## Computed densities of states near the Fermi level of crystals of space group R3m that contain sulfur

This table lists the densities of states near the Fermi level of 7 crystals of space group R3m that contain sulfur, as calculated with PBEsol in VASP. Mean atomic masses in the table follow from the formulas and are not results of the calculations.

```
crystal      DOS within 0.2 eV of the Fermi level (states/eV per atom)  mean atomic mass (u)
CuS                                                               0.75                 47.80
Cd2Cu3Se2S3                                                       0.58                 66.96
BiS3                                                              0.53                 76.29
InAgTeS                                                           0.38                 95.59
Sb2CS                                                             0.29                 71.90
Cd5Te2Se2S                                                        0.23                100.73
Hg2TeS                                                            0.09                140.21
```

Mean atomic mass and density of states near the Fermi level tend to move in opposite directions here: a higher density of states near the Fermi level mostly comes with a lower mean atomic mass. BiS3 and Sb2CS go against this tendency. The density of states near the Fermi level of BiS3 is higher (0.53 states/eV per atom against 0.29 states/eV per atom), but its mean atomic mass is higher (76.29 u against 71.90 u). Density of states near the Fermi level ranges from 0.09 states/eV per atom for Hg2TeS to 0.75 states/eV per atom for CuS.